Here we turn to 8 point defects in crystals that contain titanium. Their density of states near the Fermi level, outward shift of the neighbours and defect formation energy, as calculated with PBEsol in VASP 6.6.1, are listed in the table that follows.

```
crystal   crystal structure                                             defect  DOS within 0.4 eV of the Fermi level (states/eV per atom)  mean outward shift of neighbours (Å)  defect formation energy (eV)
TiCo2           cubic Laves                       Ti vacancy, cell of 23 atoms                                                      1.404                                   0.0                         2.083
Ti3Al8Mo               Imm2         Al vacancy (site 6 of 8), cell of 23 atoms                                                      0.588                                   0.0                         1.833
TiSi                   Cmmm                Ti-on-Si antisite, cell of 32 atoms                                                      0.661                                   0.0                         1.786
TiBe12               I4/mmm        Be vacancy (12-fold site), cell of 25 atoms                                                      0.221                                   0.0                         1.555
Ti2NbN3              I4/mmm                       Nb vacancy, cell of 29 atoms                                                      0.379                                   0.0                         1.437
LiTiS2                P-3m1                Li-on-Ti antisite, cell of 36 atoms                                                      0.366                                   0.0                         1.355
TiIrSi2              P2_1/m  Ir-on-Si antisite (6-fold site), cell of 32 atoms                                                      0.546                                   0.2                         0.660
TiPt7Si8                 Pm  Ti-on-Pt antisite (site 3 of 7), cell of 32 atoms                                                      0.365                                   0.0                         0.433
```

The table suggests that the defect formation energy generally follows the density of states near the Fermi level: crystals whose density of states near the Fermi level is higher mostly have a defect formation energy that is higher too. The tendency does not hold for the Ir-on-Si antisite in TiIrSi2 and the Be vacancy in TiBe12. With a higher density of states near the Fermi level (0.546 states/eV per atom against 0.221 states/eV per atom), the Ir-on-Si antisite in TiIrSi2 still has a lower defect formation energy (0.660 eV against 1.555 eV).

All defects are taken to be neutral, and their energies are given for atoms exchanged with the pure elements.